For 6 crystals that contain cobalt I ran r2SCAN calculations in the unnamed plane-wave code to get the Debye temperature, elastic constant C13, elastic constant C44 and net spin moment per atom. The values are in the table.

```json
[
  {"crystal": "CoPtCl6", "structure": "R-3", "elastic Debye temperature (K)": 281, "C13 (GPa)": 32.67, "C44 (GPa)": 31.0, "net moment per atom (μB)": 0.4},
  {"crystal": "CoPtF6", "structure": "R-3", "elastic Debye temperature (K)": 304, "C13 (GPa)": 40.21, "C44 (GPa)": 48.6, "net moment per atom (μB)": 0.4},
  {"crystal": "MnCoF6", "structure": "R-3", "elastic Debye temperature (K)": 424, "C13 (GPa)": 32.05, "C44 (GPa)": 55.9, "net moment per atom (μB)": 0.8},
  {"crystal": "Mn4Co3Pt", "structure": "P4/mmm", "elastic Debye temperature (K)": 462, "C13 (GPa)": 143.81, "C44 (GPa)": 124.0, "net moment per atom (μB)": 2.1},
  {"crystal": "TaAlCo2", "structure": "P4/mmm", "elastic Debye temperature (K)": 448, "C13 (GPa)": 151.70, "C44 (GPa)": 127.3, "net moment per atom (μB)": 0.5},
  {"crystal": "Ti2Co3Ir3", "structure": "R-3m", "elastic Debye temperature (K)": 471, "C13 (GPa)": 138.23, "C44 (GPa)": 127.8, "net moment per atom (μB)": 0.6}
]
```

The Debye temperature and the net spin moment per atom tend to rise together in this table, although a few rows break the pattern. I note TaAlCo2 as an exception. Against MnCoF6, it has the higher Debye temperature (448 K against 424 K), while its net spin moment per atom is smaller (0.5 μB against 0.8 μB).